## Calculated mean nearest-neighbour distance and density of crystals of space group Pmn2_1

This table covers 11 crystals of space group Pmn2_1. For each, it gives the mean nearest-neighbour distance and density. We calculated them with PBE in VASP.

```
crystal,mean nearest-neighbour distance (Å),density (g/cm³)
CsTlPb2Br6,3.12,5.3
GaAlSb2,2.69,4.7
ZrTiGe2,2.66,6.7
PdPtGe2,2.51,11.1
PdIrSi2,2.41,10.0
Ni2PI,2.31,6.1
CdBi2O6,2.15,7.7
HfSnO4,2.09,7.9
FeCoB2,1.96,7.2
HfMoO5,1.89,5.8
TaVO5,1.80,5.5
```

The mean nearest-neighbour distance and the density appear unrelated in this table. CsTlPb2Br6 has the largest mean nearest-neighbour distance in the table, 3.12 Å. TaVO5 has the smallest, 1.80 Å.